**Table: distance to the site's neighbours and change in volume per atom for point defects in crystals that contain selenium**

Here I collect 15 point defects in crystals that contain selenium together with their distance to the site's neighbours and change in volume per atom. All values come from my own PBEsol calculations in the unnamed code.

```
crystal       crystal structure                                                               defect  mean distance to neighbours (Å)  change in volume (%)
Sn3Pb3Te4Se2               C2/m                                                             11.1% In                            3.095                  -0.2
Pb4TeSe3                   Cmmm                                           Sb-doped, cell of 32 atoms                            3.091                  -0.8
TiSe                       Pnma                                                               25% Sn                            2.978                  12.5
Ge2Sn4Te3Se3                 Pm                                           Au-doped, cell of 24 atoms                            2.931                  -1.8
PbSe                  rock salt                                           Mg-doped, cell of 32 atoms                            2.869                  -1.5
Sn2Pb5Se3S4                Imm2                                                                25% P                            2.868                  -1.4
MgZnSe2                    R-3m                                           Br-doped, cell of 52 atoms                            2.864                   0.8
ZrHfTi2Se8                 Pmm2                                           In-doped, cell of 24 atoms                            2.737                   2.4
ZrSe2                    P2_1/c                                                             12.5% Nb                            2.660                  -1.3
GaInCuAgSe4                 I-4                                           Cd-doped, cell of 32 atoms                            2.631                   3.0
ZnCu2SiSe4               Pmn2_1                                           Cd-doped, cell of 32 atoms                            2.621                   1.5
AlGaP2Se8                    C2                                                             6.25% Cl                            2.549                   1.7
HgSe                        R3m  As-doped, −1.2% biaxial strain in the (111) plane, cell of 32 atoms                            2.540                  -0.2
ZnSe                   wurtzite                                           Pd-doped, cell of 36 atoms                            2.475                   0.2
Cu2GeSe2S                  Imm2                                           Ga-doped, cell of 30 atoms                            2.387                  -0.4
```

Here change in volume per atom and distance to the site's neighbours do not follow each other in any obvious way. The 3 crystals that contain tellurium have a mean distance to the site's neighbours of 3.039 Å, the others one of 2.682 Å. Of the crystals in the table, Sn3Pb3Te4Se2 with 11.1% In has the largest distance to the site's neighbours (3.095 Å) and Ga-doped Cu2GeSe2S the smallest (2.387 Å).